**Table of mean nearest-neighbour distance and maximum atomic spin moment for crystals that contain oxygen**

We consider 6 crystals that contain oxygen. Their mean nearest-neighbour distance and maximum atomic spin moment were computed in VASP 6.6.1 at the PBE level and are listed below. The mean atomic mass depends only on the formula. It is therefore not an outcome of the calculations.

```
crystal            structure  mean nearest-neighbour distance (Å)  max. spin moment of an atom (μB)  mean atomic mass (u)
Na3CoO3                I-43m                               2.0337                               2.7                    25
SrZrTiFeO6             F-43m                               2.1368                               3.5                    38
HfTiV2O8                  Pm                               1.8436                               1.0                    38
YFeO3       cubic perovskite                               2.0443                               2.4                    39
Fe2RuBiO6                 R3                               1.9967                               3.6                    52
BaCo2Bi2O             P4/mmm                               2.5267                               1.4                   115
```

Of all entries, Fe2RuBiO6 has the largest maximum atomic spin moment (3.6 μB). At the other end stands HfTiV2O8, with 1.0 μB. The table gives no sign of a clear link between the mean atomic mass and the maximum atomic spin moment. On average, the maximum atomic spin moment is 3.2 μB for the 3 crystals that contain iron, and 1.7 μB for the rest. Whether all of these crystals can be made is not shown by such calculations. Some of them are purely theoretical.